Computed bulk modulus and shear modulus for crystals that contain tin

For 13 crystals that contain tin, the table gives bulk modulus and shear modulus as calculated with PET-OMat-S in UPET 0.3.1. Mean atomic masses are taken from the formula and are not results of the calculations.

```
crystal,structure,bulk modulus (GPa),shear modulus (GPa),mean atomic mass (u)
SiGeSn3,Pm,44,27,91
Ge2Sn2TeSe3,Pmmm,48,26,93
CdSnTeS,P4/mmm,48,23,98
ZnCuAgSnSe4,P1,51,19,84
Y2InPdSn4,P4/mmm,65,19,109
V4GeSn3,P2/m,83,31,79
La2AuPt3SiSn3,P1,94,20,144
Co3Sn2SeS,R3m,97,56,75
SnO,rock salt,99,33,67
NiCuAgSn,F-43m,114,30,87
Si3SnC2,Cm,121,84,38
CuAuPd4Sn2,Pmmm,129,36,115
CrCuSn2O6,R3,147,69,45
```

On the whole, the crystals with a higher shear modulus are also those with a higher bulk modulus, with some exceptions. Against the trend, the bulk modulus of SiGeSn3 (44 GPa) is lower than that of Y2InPdSn4 (65 GPa), even though the shear modulus of SiGeSn3 is higher, 27 GPa against 19 GPa. Looking at the bulk modulus alone, the range runs from 44 GPa for SiGeSn3 to 147 GPa for CrCuSn2O6.